Results for crystals that contain indium: minimum direct gaps

The table lists the minimum direct gaps of 10 crystals that contain indium, calculated with revPBE+D3(BJ) in GPAW. The crystal structures had been relaxed beforehand with PBE. Unlike the other columns, the mean atomic mass is taken from the formula, not from the calculations.

| crystal | mean atomic mass (u) | minimum direct gap (eV) |
|---|---|---|
| AlInCu2Se4 (P-3m1) | 73.1 | 0.734 |
| InP (wurtzite) | 72.9 | 0.601 |
| GaInAsP (R3m) | 72.6 | 0.264 |
| Al2In2AsP3 (Amm2) | 56.4 | 1.318 |
| GaInN2 (P3m1) | 53.1 | 0.257 |
| AlInCu2S4 (P-3m1) | 49.6 | 1.347 |
| Al2GaInS6 (R3) | 43.1 | 1.538 |
| AlInCu2O4 (P-3m1) | 41.6 | 1.255 |
| Al2GaInN4 (P-42m) | 36.8 | 1.819 |
| Al2GaInO6 (R3) | 33.5 | 3.191 |

Of the crystals in the table, Al2GaInO6 has the largest minimum direct gap, 3.191 eV, and GaInN2 the smallest minimum direct gap, 0.257 eV. As a tendency, the mean atomic mass is lower in those crystals whose minimum direct gap is larger. Compare AlInCu2Se4 and GaInN2: the first has the larger minimum direct gap, 0.734 eV against 0.257 eV, but its mean atomic mass is higher, 73.1 u against 53.1 u. Averaged over the 7 crystals that contain aluminium, the minimum direct gap is 1.600 eV. Over the remaining crystals it is 0.374 eV.